For 7 crystals of space group P2/m that contain tellurium, the density of states near the Fermi level, lattice parameter a, density and formation energy were calculated with rev-vdW-DF2 using VASP, and the results are collected in the following table.

```
crystal	DOS within 0.2 eV of the Fermi level (states/eV per atom)	a (Å)	density (g/cm³)	formation energy (eV/atom)
FeSbTe4	0.578	5.54	7.1	-0.0668
VPtTe2Se2	0.592	5.78	7.7	-0.3598
PtMoTe4	0.674	5.80	8.6	-0.1182
HfPdTe4	0.499	6.17	7.9	-0.4693
HfTaTe2S2	0.476	6.25	7.8	-0.9950
HfNbTe4	0.592	6.56	7.8	-0.5977
ZrTiTe4	0.383	6.58	6.4	-0.7956
```

A larger lattice parameter a usually goes together with a lower formation energy in this table. Not every pair follows this rule. With 5.80 Å against 5.78 Å, PtMoTe4 has a larger lattice parameter a than VPtTe2Se2, but its formation energy is higher: -0.1182 eV/atom compared with -0.3598 eV/atom.

The values of lattice parameter a span the interval between FeSbTe4, at 5.54 Å, and ZrTiTe4, at 6.58 Å. The mean lattice parameter a is 6.33 Å among the 3 crystals that contain hafnium and 5.92 Å among those that do not.